### Table of calculated volume per atom and Debye temperature for crystals that contain aluminium

The following table contains 11 crystals that contain aluminium. For each, the volume per atom and Debye temperature were computed with PBEsol in VASP.

| crystal | structure | volume per atom (Å³) | elastic Debye temperature (K) |
|---|---|---|---|
| AlIn2SbP2 | P3m1 | 26.392 | 269 |
| AlIn3SbAsP2 | Cm | 26.822 | 271 |
| Al3GaSb2As2 | Pmm2 | 25.903 | 312 |
| AlGaIn2As2P2 | Fmm2 | 23.987 | 319 |
| Al3Ag | Cmmm | 16.288 | 339 |
| Sc2AlGaS6 | R3 | 19.168 | 360 |
| Al4Pt | I4/mmm | 15.486 | 368 |
| AlOs2Mo | Heusler | 14.177 | 396 |
| Al2NiCu | P-6m2 | 12.738 | 492 |
| AlGa2F9 | P-3m1 | 12.894 | 593 |
| SrAl2C2 | P-3m1 | 13.977 | 701 |

Crystals with a larger volume per atom tend to have a lower Debye temperature, although the relation is not strict. Not every pair follows the trend, however. SrAl2C2 has a larger volume per atom than Al2NiCu, with 13.977 Å³ compared with 12.738 Å³, but its Debye temperature of 701 K is higher than the 492 K of Al2NiCu.